Crystals of space group P3m1: minimum direct gap, density and mean nearest-neighbour distance

Below are 7 crystals of space group P3m1 with their minimum direct gap, density and mean nearest-neighbour distance. We computed them with LDA, using VASP.

| crystal | minimum direct gap (eV) | density (g/cm³) | mean nearest-neighbour distance (Å) |
|---|---|---|---|
| Al4TeSe2S | 1.233 | 3.59 | 2.46 |
| Al3AsP2 | 2.376 | 2.88 | 2.37 |
| ScAl4GaN6 | 2.970 | 3.86 | 1.90 |
| HfC | 0.641 | 10.51 | 2.13 |
| YAlGaN3 | 1.349 | 6.04 | 2.14 |
| Al6SbAs5 | 0.761 | 3.88 | 2.46 |
| GaInBN3 | 0.918 | 6.24 | 1.76 |

In density, Al3AsP2 sits at the bottom with 2.88 g/cm³. HfC sits at the top with 10.51 g/cm³. The density and the minimum direct gap mostly run against each other: a higher density usually means a smaller minimum direct gap. The trend fails for ScAl4GaN6 and Al4TeSe2S. ScAl4GaN6 has the higher density of the two, 3.86 g/cm³ against 3.59 g/cm³. Still, its minimum direct gap is larger, at 2.970 eV against 1.233 eV. ScAl4GaN6 and Al6SbAs5 match closely in density, at 3.86 g/cm³ and 3.88 g/cm³. In minimum direct gap they differ clearly, at 2.970 eV and 0.761 eV.